For this screening we calculated the density of states near the Fermi level and Fermi velocity of 6 crystals that contain sulfur using PW91 as implemented in GPAW, and the results are collected in the table. Structural relaxation was done in a separate step with PBE, ahead of these calculations. The column with the mean atomic mass needs no calculation, since it follows from the chemical formula.

```
crystal    structure  DOS within 0.2 eV of the Fermi level (states/eV per atom)  mean Fermi velocity (×10⁵ m/s)  mean atomic mass (u)
HgSnTeS          R3m                                                       0.39                             6.2                119.74
Mn2TeS           R3m                                                       0.54                             1.8                 67.38
CdCuS2           R3m                                                       0.60                             3.6                 60.02
CdNiS2           R3m                                                       0.71                             3.1                 58.81
FeS      zinc blende                                                       0.78                             4.2                 43.95
FeS        NiAs type                                                       1.03                             2.7                 43.95
```

Among these crystals, FeS (NiAs type) has the highest density of states near the Fermi level, at 1.03 states/eV per atom, while HgSnTeS has the lowest density of states near the Fermi level, at 0.39 states/eV per atom. The mean atomic mass and the density of states near the Fermi level pull in opposite directions. A higher mean atomic mass usually means a lower density of states near the Fermi level.